Calculated Poisson's ratio, density, Young's modulus and Debye temperature for crystals of 5 elements

For 11 crystals of 5 elements, I calculated Poisson's ratio, density, Young's modulus and Debye temperature with MACE-MPA-0 in MACE, and the table collects them.

| crystal | Poisson's ratio | density (g/cm³) | Young's modulus (GPa) | elastic Debye temperature (K) |
|---|---|---|---|---|
| SrLi8CdB4O12 (P2/m) | 0.314 | 2.928 | 81.2 | 491.0 |
| Al2In2Sb2PN (P3m1) | 0.341 | 4.667 | 56.9 | 242.4 |
| Al8Co4Ni2PtRh (I4/mmm) | 0.299 | 7.324 | 226.2 | 496.8 |
| LuYSc2Ta4O16 (C2) | 0.331 | 7.793 | 161.2 | 408.3 |
| YAlGaInO6 (R3) | 0.274 | 5.921 | 193.1 | 531.2 |
| CsRbNa4B2O6 (Pmm2) | 0.301 | 3.446 | 51.6 | 325.4 |
| ZrHfSiGeO8 (I-4m2) | 0.313 | 5.935 | 222.2 | 555.3 |
| AlGa3In2As3P3 (Cm) | 0.293 | 4.511 | 85.5 | 311.7 |
| CsRbAgAsCl6 (F-43m) | 0.353 | 3.466 | 21.2 | 163.1 |
| TiSiGeSnO8 (P1) | 0.184 | 2.881 | 31.9 | 265.8 |
| TaNbWAsP2 (Cm) | 0.279 | 10.556 | 315.7 | 454.1 |

For TiSiGeSnO8 the density is 2.881 g/cm³, the lowest in the set, whereas TaNbWAsP2 reaches 10.556 g/cm³, the highest. By and large, the Young's modulus is higher for crystals whose density is higher. Against the tendency, LuYSc2Ta4O16 and ZrHfSiGeO8 stand the other way round in Young's modulus: LuYSc2Ta4O16 has the higher density (7.793 g/cm³ vs. 5.935 g/cm³), but a Young's modulus of 161.2 GPa, which is lower than 222.2 GPa.